# Point defects in crystals that contain silicon compared by density of states near the Fermi level and change in volume per atom

The table below lists the density of states near the Fermi level and change in volume per atom of 18 point defects in crystals that contain silicon, calculated with SCAN in VASP 6.6.1.

```
crystal     crystal structure                                         defect  DOS within 0.4 eV of the Fermi level (states/eV per atom)  change in volume (%)
PtSi                     Pnma                                         25% Cu                                                       0.26                 -2.29
Ni2PtIrSi4                 Pm  25% Pd, −1% biaxial strain in the (100) plane                                                       0.25                  1.64
PdPtSi2                Pmc2_1                                         25% Ge                                                       0.24                  2.41
TaWSi3Ge                 Amm2                     Sb-doped, cell of 36 atoms                                                       0.25                  1.72
Cr3Si                   Pm-3n                                       16.7% Nb                                                       0.62                  7.99
Si7Ge                    R-3m                     Sb-doped, cell of 32 atoms                                                       0.44                  2.41
CaSi                     Cmcm                                         25% Ga                                                       0.29                  2.82
Si4Ge3Sn                 P3m1                                       6.25% Al                                                       0.08                  0.64
ZrTi2TaSi8               Pmm2                                       12.5% Sb                                                       0.44                  6.59
W4Si7Ge                  Amm2                     As-doped, cell of 24 atoms                                                       0.15                  0.89
Si3C2                    R-3m                      N-doped, cell of 40 atoms                                                       0.16                 -0.99
ZrHf2TiSi8               C222                                       12.5% Al                                                       0.40                  1.92
CaSi2                    R-3m                                         25% Sc                                                       0.24                 -4.99
WSi2                   I4/mmm                                         25% Bi                                                       0.29                 18.70
HfTiSi4                  Amm2                                         25% Ga                                                       0.28                  1.98
SiGeSn2                   R3m                                         25% Sb                                                       0.26                  1.82
TiTaSi2                 P-6m2                                         25% Zr                                                       0.46                  2.81
W3Mo2Si10                C2/m                                         10% Al                                                       0.20                  1.11
```

Sorting the table by density of states near the Fermi level shows the change in volume per atom changing in the same direction in most cases, if not in all. Among the crystals that break the pattern are PtSi with 25% Cu and PdPtSi2 with 25% Ge, where a higher density of states near the Fermi level for PtSi with 25% Cu (0.26 states/eV per atom against 0.24 states/eV per atom) goes with a smaller change in volume per atom (-2.29 % against 2.41 %).